The elastic constant C11 and bulk modulus shown here for 7 crystals that contain aluminium are calculated values. SevenNet was used, with SevenNet-0 as the method. Mean atomic masses are taken from the formulas and are not results of the calculations.

```
crystal      structure  C11 (GPa)  mean atomic mass (u)  bulk modulus (GPa)
TaAlCoIr          P4mm      320.9                 114.8                 293
TiAl2Ag         P4/mmm      114.3                  52.4                  88
AlInS3             R3c      128.5                  47.6                  76
AlIn2Bi3          P3m1       45.9                 147.3                  31
AlWN2             P3m1      220.9                  59.7                 181
AlGa2N3         P6_3mc      328.2                  34.7                 187
Al2Pt     antifluorite      150.3                  83.0                 125
```

The bulk modulus of TaAlCoIr, 293 GPa, is the highest value in the table. At the other end, 31 GPa is obtained for AlIn2Bi3. In general, the elastic constant C11 is higher where the bulk modulus is higher. An exception is found for TaAlCoIr and AlGa2N3: the bulk modulus of TaAlCoIr is higher (293 GPa against 187 GPa), yet its elastic constant C11 is lower (320.9 GPa against 328.2 GPa).